# Computed densities of states near the Fermi level of crystals of space group Imm2

Below are densities of states near the Fermi level of 16 crystals of space group Imm2, calculated with PBEsol using FLEUR. The calculations start from structures already relaxed with r2SCAN. Unlike the other columns, the mean atomic mass needs no calculation beyond the formula.

| crystal | DOS within 0.2 eV of the Fermi level (states/eV per atom) | mean atomic mass (u) |
|---|---|---|
| NiCuRu | 1.53 | 74.44 |
| TiVMoN3 | 0.63 | 39.46 |
| TiVWN3 | 0.61 | 54.11 |
| TiTaVN3 | 0.56 | 53.63 |
| ZrHfW2Mo2 | 0.49 | 138.22 |
| InAu2Sb3 | 0.44 | 145.67 |
| Hf3MoN4 | 0.35 | 85.93 |
| CoNiRuSi6 | 0.34 | 43.02 |
| Hf2NbCN2 | 0.30 | 81.65 |
| HfTaNbC3 | 0.30 | 81.40 |
| NiPdPtSi6 | 0.29 | 58.74 |
| ZrHf2CN2 | 0.27 | 81.37 |
| NbWMoSi6 | 0.25 | 60.13 |
| ZrHf3N4 | 0.25 | 85.34 |
| CoNiPdSi6 | 0.17 | 43.62 |
| Cu2GeSe3 | 0.15 | 72.77 |

The density of states near the Fermi level is highest for NiCuRu and lowest for Cu2GeSe3, at 1.53 states/eV per atom and 0.15 states/eV per atom respectively. No clear trend links mean atomic mass to density of states near the Fermi level in this set.

Some of these crystals exist only on paper, and calculations like these cannot show which ones can be made.